Density and mean nearest-neighbour distance in crystals with the spinel structure that contain oxygen

The table lists the calculated density and mean nearest-neighbour distance of 10 crystals with the spinel structure that contain oxygen, obtained with SevenNet-l3i5 in SevenNet. Unlike the other quantities, the mean atomic mass is taken from the formula rather than calculated.

| crystal | density (g/cm³) | mean nearest-neighbour distance (Å) | mean atomic mass (u) |
|---|---|---|---|
| In2CdO4 | 6.652 | 2.22 | 58.01 |
| Zn2SnO4 | 6.170 | 2.04 | 44.78 |
| Ga2CuO4 | 5.906 | 2.00 | 38.14 |
| CaRh2O4 | 5.665 | 2.11 | 44.27 |
| Zn2SiO4 | 5.242 | 1.81 | 31.83 |
| Co2SiO4 | 5.032 | 1.80 | 29.99 |
| Fe2SiO4 | 4.673 | 1.81 | 29.11 |
| Ti2GeO4 | 4.497 | 2.10 | 33.19 |
| Mn2SiO4 | 4.336 | 1.84 | 28.85 |
| Mg2SiO4 | 3.456 | 1.80 | 20.10 |

In most cases the mean nearest-neighbour distance is larger where the mean atomic mass is higher. The tendency does not hold for Co2SiO4 and Mn2SiO4: the mean atomic mass of Co2SiO4 is higher (29.99 u against 28.85 u), while its mean nearest-neighbour distance is smaller (1.80 Å against 1.84 Å).